Crystals that contain calcium: effective electron mass, band gap, bulk modulus and Debye temperature

The effective electron mass, band gap, bulk modulus and Debye temperature of 9 crystals that contain calcium are given in the table. All of them were obtained from calculations with PBE in VASP.

| crystal | structure | electron mass (mₑ) | band gap (eV) | bulk modulus (GPa) | elastic Debye temperature (K) |
|---|---|---|---|---|---|
| CaMgGe | half-Heusler | 0.35 | 0.711 | 41.5 | 348.22 |
| CaTiSeO2 | P4/mmm | 0.45 | 0.789 | 105.9 | 512.99 |
| Ca3ZnO4 | Pm-3m | 0.19 | 1.015 | 112.8 | 603.21 |
| Ca2ZrPbO6 | P4/mmm | 0.31 | 1.846 | 136.7 | 473.29 |
| Ca4SnPbO8 | P2/m | 0.42 | 1.933 | 110.1 | 453.86 |
| CaCdF4 | Pmmn | 0.57 | 4.132 | 86.2 | 371.35 |
| Cs2Ca2Br5Cl | I4/mmm | 0.35 | 4.420 | 20.3 | 177.12 |
| Ba3CaCl8 | Pm-3m | 0.59 | 4.751 | 31.3 | 183.07 |
| CaLiInF6 | P-31c | 0.68 | 5.412 | 55.8 | 366.54 |

Of the crystals in the table, Ca2ZrPbO6 has the highest bulk modulus (136.7 GPa) and Cs2Ca2Br5Cl the lowest bulk modulus (20.3 GPa). On the whole, the Debye temperature goes up with the bulk modulus: where the bulk modulus is higher, the Debye temperature is mostly higher too. The tendency does not hold for Ca2ZrPbO6 and CaTiSeO2. Although Ca2ZrPbO6 has a higher bulk modulus (136.7 GPa against 105.9 GPa), its Debye temperature (473.29 K) is lower than that of CaTiSeO2 (512.99 K).